**Table of work function and density of states near the Fermi level for films with (111) faces**

For 8 films with (111) faces, I calculated the work function and density of states near the Fermi level with r2SCAN in GPAW 26.7.0. The results are in the table below. All structures had first been relaxed with PBEsol, and the calculations were made on those.

| crystal | crystal structure | film | work function (eV) | DOS within 0.2 eV of the Fermi level (states/eV per atom) |
|---|---|---|---|---|
| Pd(111) | fcc | 6.7 Å | 5.20 | 2.18 |
| Mo(111) | bcc | 3.6 Å | 4.09 | 1.78 |
| Rh(111) | fcc | 4.4 Å | 5.17 | 1.71 |
| Zr(111) | – | 10 Å, Zr at the surface | 4.35 | 1.51 |
| Ru(111) | – | 11 Å, Ru at the surface | 4.93 | 1.19 |
| Ir(111) | – | 11 Å, Ir at the surface | 5.55 | 1.07 |
| ZnAlPt6(111) | – | 9 Å, Al at the surface | 5.17 | 0.79 |
| Cu(111) | – | 10 Å, Cu at the surface | 4.84 | 0.30 |

The highest density of states near the Fermi level belongs to Pd(111) (2.18 states/eV per atom), and the lowest density of states near the Fermi level to Cu(111) (0.30 states/eV per atom). In this table, the work function and the density of states near the Fermi level do not appear to be related in any clear way.